# Calculated mean nearest-neighbour distance, density and density of states near the Fermi level of crystals of space group R-3m

This table holds calculated mean nearest-neighbour distance, density and density of states near the Fermi level for 8 crystals of space group R-3m. The method was PBE, run in VASP. The mean atomic mass is not a calculated result. It follows from the formula.

```
crystal     mean atomic mass (u)  mean nearest-neighbour distance (Å)  density (g/cm³)  DOS within 0.2 eV of the Fermi level (states/eV per atom)
MnCuTe2                       93                               2.8023             7.00                                                       0.32
Cu5Ge2                        66                               2.4786             7.80                                                       0.32
Zn2BiBr                      105                               2.9132             6.76                                                       0.33
Mn2GaAg4Pb                   102                               2.7630             9.20                                                       0.36
Hf2NO                         97                               2.2479            13.62                                                       0.42
ZnCdTe2                      108                               2.9406             6.82                                                       0.48
Sc2AlAg5                      82                               2.8348             7.41                                                       0.61
ZrNb                          92                               3.0790             7.38                                                       1.53
```

For Hf2NO, the density is 13.62 g/cm³. No other crystal here reaches that. At the other end stands Zn2BiBr, with 6.76 g/cm³. Crystals with a larger mean nearest-neighbour distance mostly have a lower density. ZrNb is an exception. Its mean nearest-neighbour distance is larger than that of Zn2BiBr, 3.0790 Å against 2.9132 Å. Yet its density is higher, 7.38 g/cm³ against 6.76 g/cm³.